Let's start with the table. It has 13 crystals of space group P4/mmm, and the formation energy and minimum optical phonon frequency for each come from calculations with SevenNet-0 in SevenNet 0.13.0.

```
crystal,formation energy (eV/atom),min. optical phonon at Γ (cm⁻¹)
HfGeN2,-0.54,-379.8
HfTiAsC,-0.40,-215.6
RuSnPb2O6,-1.16,-124.5
Mn6PdRuN2,-0.22,-114.1
CoCuW2,0.23,-67.2
ZrHfN2,-1.75,-39.8
Hf2CoCu,-0.25,-34.6
NiPt2Ru,0.05,37.2
Ba2InAgO4,-1.86,50.2
NbW3,-0.14,68.2
TaAl5CuMo,-0.23,77.4
NbMo3,-0.14,89.1
TaVC2,-0.49,125.8
```

Knowing the minimum optical phonon frequency of a crystal in this table doesn't really tell you much about its formation energy. Among these crystals, CoCuW2 has the highest formation energy, 0.23 eV/atom, while Ba2InAgO4 has the lowest, −1.86 eV/atom. So how do we read the negative entries? They are imaginary frequencies written with a minus sign, and any imaginary frequency means the structure is unstable in this form.